Net spin moment per atom, density and mean nearest-neighbour distance for a set of crystals that contain iron

The net spin moment per atom, density and mean nearest-neighbour distance of 9 crystals that contain iron were calculated with GPAW 26.7.0 at the LDA level and are collected in the table.

```
crystal	structure	net moment per atom (μB)	density (g/cm³)	mean nearest-neighbour distance (Å)
FeRh	Cmmm	1.5	10.56	2.506
FeNi	P4/mmm	1.4	9.20	2.426
Fe3Cu	Cu3Au type	1.3	9.21	2.452
FeNi3	Fm-3m	1.0	9.33	2.375
FePd3	Cu3Au type	1.0	11.46	2.679
Fe2CO	R-3m	0.9	7.08	1.964
Ba2FeCoO6	Fm-3m	0.6	7.06	2.075
TiFeSb	half-Heusler	0.2	7.69	2.510
CaFeH3	cubic perovskite	0.2	4.09	1.854
```

FePd3 has the largest mean nearest-neighbour distance in the table (2.679 Å), and CaFeH3 the smallest mean nearest-neighbour distance (1.854 Å). In most cases a crystal with a higher density also has a larger mean nearest-neighbour distance. Not every pair fits. FeNi3 has a density of 9.33 g/cm³ and TiFeSb one of 7.69 g/cm³, yet the mean nearest-neighbour distance of FeNi3 (2.375 Å) is smaller than that of TiFeSb (2.510 Å).